## Calculated band gaps of crystals that contain magnesium

We calculated the band gaps of 6 crystals that contain magnesium. The method was PBEsol, and the program was Quantum ESPRESSO 7.5. The results are in the table. The mean atomic mass was not a result of the calculations. It followed from the formula.

\begin{tabular}{lrrr}
\hline
crystal & structure & mean atomic mass (u) & band gap (eV) \\
\hline
MgSi2GeAs4 & I-4 & 56.60 & 0.0 \\
Mg2CdHg3O6 & R3 & 71.57 & 0.0 \\
MgZn2Ag & Heusler & 65.73 & 0.0 \\
Mg3Te2Se & Immm & 67.85 & 0.4 \\
Mg2PBr & P-6m2 & 39.87 & 0.8 \\
MgCdHF3 & Cmcm & 32.45 & 4.2 \\
\hline
\end{tabular}

We saw a tendency in the table. Where the band gap was larger, the mean atomic mass was mostly lower. An exception appeared with Mg3Te2Se. Its band gap of 0.4 eV exceeded the 0.0 eV of MgSi2GeAs4. Its mean atomic mass of 67.85 u was nonetheless higher than that of MgSi2GeAs4, which was 56.60 u.